# Table of electron affinity, band gap and ionisation energy for films with (11-20) faces

This table holds calculated electron affinity, band gap and ionisation energy for 6 films with (11-20) faces. The calculations used LDA and were run in Quantum ESPRESSO. The geometries come from a prior relaxation carried out with PBEsol.

```
crystal          crystal structure                   film  electron affinity (eV)  band gap (eV)  ionisation energy (eV)
SiGe2(11-20)                  P3m1        7.9 Å, H-capped                     3.5            1.1                   4.666
CdSe(11-20)               wurtzite                  4.3 Å                     4.1            2.0                   6.093
CdS(11-20)                       –  8 Å, S at the surface                     4.6            1.7                   6.304
MgZnHgS3(11-20)               P3m1                  7.9 Å                     4.5            1.7                   6.242
TiSiC2(11-20)               P6_3mc                  8.1 Å                     4.0            0.6                   4.586
BN(11-20)                 wurtzite                  7.6 Å                     3.1            3.9                   6.936
```

In this set, BN(11-20) has the largest band gap and TiSiC2(11-20) the smallest band gap, with values of 3.9 eV and 0.6 eV. Where the band gap is larger, the ionisation energy is mostly higher too. The tendency does not hold for CdSe(11-20) and CdS(11-20). With 2.0 eV against 1.7 eV, CdSe(11-20) has the larger band gap, but its ionisation energy, 6.093 eV, is lower than that of CdS(11-20), 6.304 eV.